This page collects calculated effective hole mass, electronic permittivity and minimum direct gap for 10 crystals of three elements. The calculations were carried out in the unnamed code at the r2SCAN level. The crystal structures had been relaxed with PBE before these calculations. Mean atomic masses are taken from the formulas and are not results of the calculations.

```
crystal   structure  hole mass (mₑ)  electronic relative permittivity  minimum direct gap (eV)  mean atomic mass (u)
ZnRh2O4      spinel           2.202                              7.31                    1.326                    48
TiSiC2         P3m1           0.662                             11.25                    1.660                    25
Ga2CdSe4        I-4           0.367                              6.63                    1.803                    81
Sc3In2N5       C2/m           0.466                              8.58                    2.066                    43
ScGa5N6        P3m1           0.564                              5.78                    2.272                    40
ScGa2N3      P6_3mc           0.649                              5.95                    2.473                    38
Ga2CdS4         I-4           0.544                              5.38                    2.571                    54
GaAlN2           Cm           0.661                              4.84                    3.229                    31
KScF4         I-4m2           4.058                              1.98                    6.768                    27
KAlF4         I-4m2           4.048                              1.77                    7.240                    24
```

Of all crystals in the table, Ga2CdSe4 has the smallest effective hole mass (0.367 mₑ) and KScF4 the largest (4.058 mₑ). Mean atomic mass and effective hole mass tend to run in opposite directions: where the mean atomic mass is higher, the effective hole mass is mostly smaller.

ZnRh2O4 and ScGa2N3 go against this. Although the mean atomic mass of ZnRh2O4 (48 u) is higher than that of ScGa2N3 (38 u), a larger effective hole mass is obtained for ZnRh2O4: 2.202 mₑ against 0.649 mₑ. A mean effective hole mass of 0.557 mₑ is found for the 5 crystals that contain gallium, compared with 2.287 mₑ for the rest.